Table of density and volume per atom for crystals of space group Pmmm

Here we collect calculated density and volume per atom for 17 crystals of space group Pmmm. The calculations used CHGNet 0.3.0 and were run in the chgnet package. No calculation was needed for the mean atomic mass, since it follows from the formula.

\begin{tabular}{lrrr}
\hline
crystal & density (g/cm³) & mean atomic mass (u) & volume per atom (Å³) \\
\hline
FeCuPt2 & 15.131 & 127.4 & 13.980 \\
MnCdTe2 & 6.475 & 105.6 & 27.090 \\
Co2NiIr & 13.050 & 92.2 & 11.731 \\
Hf3WO8 & 10.703 & 70.6 & 10.955 \\
Mg2Cd2TeS3 & 4.750 & 62.2 & 21.730 \\
Fe2Co3Ni3 & 8.797 & 58.1 & 10.961 \\
MnCoNi2 & 8.674 & 57.8 & 11.068 \\
Fe3CoNi2 & 8.468 & 57.3 & 11.238 \\
TaNbO4 & 7.691 & 56.3 & 12.156 \\
Ba2LaCu3O7 & 6.428 & 55.1 & 14.232 \\
BaSrZrTiO6 & 5.507 & 46.0 & 13.872 \\
WSiO4 & 7.464 & 46.0 & 10.231 \\
HfTi2VO8 & 5.650 & 37.8 & 11.099 \\
SrCaZrMnO6 & 4.770 & 37.0 & 12.876 \\
SrCaZrCrO6 & 4.714 & 36.7 & 12.926 \\
Si3SnO8 & 5.010 & 27.6 & 9.142 \\
TiVO4 & 4.284 & 27.1 & 10.518 \\
\hline
\end{tabular}

The density ranges from 4.284 g/cm³ for TiVO4 to 15.131 g/cm³ for FeCuPt2. The mean atomic mass and the density tend to go together in this table: a higher mean atomic mass usually comes with a higher density.

Mg2Cd2TeS3 and WSiO4 go against this trend. Mg2Cd2TeS3 has the higher mean atomic mass of the two (62.2 u against 46.0 u), yet its density (4.750 g/cm³) is lower than that of WSiO4 (7.464 g/cm³). Even though its atoms are heavier, Mg2Cd2TeS3 ends up less dense than WSiO4. The reason is that each atom in Mg2Cd2TeS3 takes up more room, 21.730 Å³ compared with 10.231 Å³. Calculations of this kind do not tell us whether all of these crystals can actually be made, and some of them exist only on paper.